For 15 crystals of space group C2/m we compute the density, minimum optical phonon frequency and shear modulus with PET-OMAD-S in UPET 0.3.1. The table gives the values.

| crystal | density (g/cm³) | min. optical phonon at Γ (cm⁻¹) | shear modulus (GPa) |
|---|---|---|---|
| CaMgC2N4 | 2.40 | 168.11 | 23.4 |
| Mg5Cd | 2.99 | 49.34 | 18.5 |
| CsYAl8 | 3.33 | 74.49 | 26.4 |
| Al6In | 3.73 | 55.18 | 18.0 |
| Al5Ga2 | 3.96 | 59.55 | 22.0 |
| Sr2Nb2O7 | 4.06 | 90.19 | 23.6 |
| Sc3Al2N5 | 4.27 | 189.45 | 157.2 |
| Y2Sc2AlN5 | 5.07 | -53.66 | 121.3 |
| Y2Sc2GaN5 | 5.55 | -85.47 | 100.6 |
| TaNbAl6 | 5.79 | 124.53 | 85.7 |
| AlNi | 5.95 | 146.93 | 70.5 |
| Nb8CN7 | 8.44 | 181.86 | 169.5 |
| Co2PdPtO4 | 9.97 | 123.70 | 94.6 |
| Ta2NbC3 | 12.38 | 80.25 | 149.7 |
| Ta2WMo2 | 15.10 | 113.54 | 76.3 |

The shear modulus spans from 18.0 GPa for Al6In to 169.5 GPa for Nb8CN7. The density and the shear modulus tend to move together: where the density is higher, the shear modulus is usually higher too.

A comparison of Ta2WMo2 and Sc3Al2N5 runs against this tendency. Ta2WMo2 has the higher density of the two (15.10 g/cm³ against 4.27 g/cm³), while its shear modulus (76.3 GPa) is lower than that of Sc3Al2N5 (157.2 GPa). Grouping the 3 crystals that contain scandium gives a mean shear modulus of 126.4 GPa. Outside this group the mean is 64.8 GPa.

Each negative frequency in the table represents an imaginary phonon frequency. Its presence tells us that the structure, in this form, is not stable.